Summary of density, mean nearest-neighbour distance and effective electron mass across crystals of space group Pmm2

Calculated density, mean nearest-neighbour distance and effective electron mass for 11 crystals of space group Pmm2 are tabulated here. Method: PBE, program: VASP 6.6.1. Mean atomic mass comes from the formula alone, not from the calculations.

```
crystal	density (g/cm³)	mean atomic mass (u)	mean nearest-neighbour distance (Å)	electron mass (mₑ)
Hf3GeO8	9.124	61.3	1.96	0.46
Ca2TaBiO6	5.491	56.6	2.06	2.46
Ba3ZrTi2O9	5.835	49.5	2.13	0.77
Mg3Zn2Cd3O8	6.118	41.8	2.15	0.19
KNaLa2Sn4O12	6.074	50.3	2.20	0.20
MgZn2CdTeS3	4.166	61.4	2.46	0.14
Zn3CdSe4	5.177	78.1	2.51	0.08
Zn2Cd2TeSe3	5.332	90.0	2.57	0.06
CaMgAsBr	2.717	54.8	2.71	0.21
Al2GaInSb4	4.766	90.7	2.71	0.02
Al3InSb4	4.477	85.4	2.72	0.05
```

In most cases a larger mean nearest-neighbour distance comes with a lower density. Not every pair follows this. For Mg3Zn2Cd3O8 the mean nearest-neighbour distance is 2.15 Å, for Ca2TaBiO6 it is 2.06 Å, yet the density of Mg3Zn2Cd3O8, at 6.118 g/cm³, is higher than the 5.491 g/cm³ of Ca2TaBiO6.